## Calculated outward shift of the neighbours and maximum shift of a host atom of point defects in crystals that contain germanium

For 16 point defects in crystals that contain germanium, the outward shift of the neighbours and maximum shift of a host atom were calculated with PBEsol using GPAW 26.7.0, and the results are collected in the following table.

| crystal | crystal structure | defect | mean outward shift of neighbours (Å) | max. shift of a host atom (Å) |
|---|---|---|---|---|
| ZnGeAs2 | I-42d | As-on-Ge antisite, cell of 32 atoms | 0.1 | 0.07 |
| Si3Ge5 | Pmm2 | Ge vacancy (site 3 of 4), +0.75% biaxial strain in the (100) plane, cell of 31 atoms | -0.4 | 0.47 |
| GeBi2Te4 | – | Bi vacancy (site 2 of 2), sheet, cell of 27 atoms | -0.2 | 0.31 |
| SiGe | P3m1 | Ge-on-Si antisite (site 2 of 4), cell of 32 atoms | 0.0 | 0.04 |
| SiGeO4 | P-42_1m | Si-on-Ge antisite, cell of 24 atoms | -0.1 | 0.08 |
| Ge4Se3S | – | Se vacancy (site 2 of 3), sheet, cell of 31 atoms | -0.2 | 0.58 |
| Si4Ge5Sn | Imm2 | Sn-on-Ge antisite (site 5 of 5), cell of 30 atoms | 0.1 | 0.14 |
| GeSe | R3m | Ge vacancy, cell of 31 atoms | 0.0 | 0.12 |
| Si7Ge5 | Cm | Ge vacancy (site 2 of 5), cell of 35 atoms | -0.4 | 0.66 |
| Si3Ge | P2/m | Si vacancy (next to 2 Ge and 2 Si), cell of 31 atoms | -0.4 | 0.79 |
| ZnGeN2 | R3m | Ge vacancy, −0.8% biaxial strain in the (0001) plane, cell of 27 atoms | 0.3 | 0.40 |
| Si8Ge3Sn | P3m1 | Si vacancy (site 5 of 8), cell of 35 atoms | -0.4 | 0.56 |
| Si11Ge5 | Pm | Si vacancy (site 1 of 11), cell of 31 atoms | -0.2 | 0.34 |
| K2GeF6 | P-3m1 | F vacancy, cell of 26 atoms | -0.1 | 0.20 |
| Si15Ge | Amm2 | Si vacancy (site 3 of 8), cell of 31 atoms | -0.2 | 0.32 |
| ZrSi2Ge3N8 | R-3m | Si vacancy, cell of 27 atoms | 0.2 | 0.27 |

Where the maximum shift of a host atom is larger, the outward shift of the neighbours is mostly smaller. An exception to the tendency is found in the Ge vacancy in ZnGeN2 and the Si-on-Ge antisite in SiGeO4, where the maximum shift of a host atom is larger for the Ge vacancy in ZnGeN2 (0.40 Å versus 0.08 Å) while the outward shift of the neighbours of the Ge vacancy in ZnGeN2 is larger (0.3 Å versus -0.1 Å).